Crystals of space group P3m1: density and mean nearest-neighbour distance

The numbers below are calculated, not measured. They give density and mean nearest-neighbour distance for 7 crystals of space group P3m1, from LDA runs in SIESTA. The mean atomic mass only depends on the formula. It isn't one of the calculated values.

| crystal | mean atomic mass (u) | density (g/cm³) | mean nearest-neighbour distance (Å) |
|---|---|---|---|
| Zn5HgTe3S3 | 83.9 | 5.73 | 2.44 |
| CdHg2S3 | 101.6 | 6.80 | 2.52 |
| Al2AsP | 40.0 | 3.12 | 2.39 |
| Re2TeSe3 | 122.8 | 10.25 | 2.55 |
| Ti2Mo2Te7Se | 105.0 | 7.17 | 2.70 |
| HfSiC2 | 57.6 | 7.50 | 1.97 |
| GaInTe2 | 109.9 | 5.77 | 2.66 |

The mean nearest-neighbour distance ranges from 1.97 Å for HfSiC2 to 2.70 Å for Ti2Mo2Te7Se. Crystals with a higher mean atomic mass mostly have a larger mean nearest-neighbour distance as well. It's a tendency, not a rule. The trend breaks for Re2TeSe3 and Ti2Mo2Te7Se. Their mean atomic masses are 122.8 u and 105.0 u, their mean nearest-neighbour distances 2.55 Å and 2.70 Å. So Re2TeSe3 has the higher mean atomic mass but a smaller mean nearest-neighbour distance.